### Calculated volume per atom and density for crystals that contain indium

Below are the volume per atom and density of 6 crystals that contain indium. The calculations used revPBE+D3 as implemented in GPAW 26.7.0.

| crystal | volume per atom (Å³) | density (g/cm³) |
|---|---|---|
| InAs (wurtzite) | 28.677 | 5.493 |
| AlInAsP (R3m) | 24.273 | 4.236 |
| InN (wurtzite) | 15.725 | 6.802 |
| GaInSbP (R3m) | 27.478 | 5.095 |
| In2S3 (R-3c) | 22.392 | 4.832 |
| InBAsP (R3m) | 19.199 | 5.006 |

- Sorting the rows by volume per atom leaves the density without any recognisable pattern.
- The relation used here is density = 1.6605 × mean atomic mass / volume per atom, with mass in u, volume in Å³ and density in g/cm³.
- The volume per atom ranges from 15.725 Å³ for InN to 28.677 Å³ for InAs.